**Table of electron affinity and mean nearest-neighbour distance for films that contain phosphorus**

We calculated the electron affinity and mean nearest-neighbour distance of 17 films that contain phosphorus with r2SCAN, using GPAW 26.7.0, and the results are given below.

<table>
<tr><th>crystal</th><th>crystal structure</th><th>film</th><th>electron affinity (eV)</th><th>mean nearest-neighbour distance (Å)</th></tr>
<tr><td>B3AsP2(11-20)</td><td>P3m1</td><td>6.5 Å</td><td>5.0</td><td>1.93</td></tr>
<tr><td>Al2BAsP2(100)</td><td>I-4m2</td><td>9.1 Å</td><td>5.0</td><td>2.19</td></tr>
<tr><td>CdGeP2(110)</td><td>I-42d</td><td>6.1 Å</td><td>4.8</td><td>2.34</td></tr>
<tr><td>GaP(110)</td><td>zinc blende</td><td>5.8 Å</td><td>5.0</td><td>2.35</td></tr>
<tr><td>AlGeP(11-20)</td><td>P3m1</td><td>9.8 Å</td><td>4.7</td><td>2.36</td></tr>
<tr><td>Ga2AsP(11-20)</td><td>R3m</td><td>6.0 Å</td><td>4.8</td><td>2.38</td></tr>
<tr><td>Al2SbP(11-20)</td><td>R3m</td><td>4.1 Å</td><td>3.6</td><td>2.38</td></tr>
<tr><td>Al3As2P(010)</td><td>Imm2</td><td>17.9 Å</td><td>4.3</td><td>2.40</td></tr>
<tr><td>Ti2Rh2AsP(110)</td><td>–</td><td>8 Å, P at the surface</td><td>3.8</td><td>2.44</td></tr>
<tr><td>AlTlAsP(11-20)</td><td>P3m1</td><td>6.2 Å</td><td>4.7</td><td>2.44</td></tr>
<tr><td>Cd2PCl(11-20)</td><td>P3m1</td><td>4.3 Å</td><td>3.6</td><td>2.46</td></tr>
<tr><td>TaP(110)</td><td>I4_1md</td><td>8.3 Å</td><td>4.0</td><td>2.47</td></tr>
<tr><td>AlIn2As2P(010)</td><td>Imm2</td><td>18.7 Å</td><td>3.9</td><td>2.49</td></tr>
<tr><td>InP(11-20)</td><td>wurtzite</td><td>6.2 Å</td><td>4.1</td><td>2.53</td></tr>
<tr><td>In2AsP(11-20)</td><td>R3m</td><td>6.3 Å</td><td>4.5</td><td>2.56</td></tr>
<tr><td>Sr3P4(010)</td><td>Fdd2</td><td>12.9 Å</td><td>2.2</td><td>2.59</td></tr>
<tr><td>SrCaPCl(110)</td><td>P4/mmm</td><td>12.1 Å</td><td>2.4</td><td>2.88</td></tr>
</table>

As a tendency, crystals with a larger mean nearest-neighbour distance showed a smaller electron affinity. In2AsP(11-20) and Al2SbP(11-20) went against this. In2AsP(11-20) had the larger mean nearest-neighbour distance, 2.56 Å against 2.38 Å, but its electron affinity, 4.5 eV, was larger than the 3.6 eV of Al2SbP(11-20). SrCaPCl(110) had the largest mean nearest-neighbour distance, 2.88 Å, and B3AsP2(11-20) the smallest, 1.93 Å.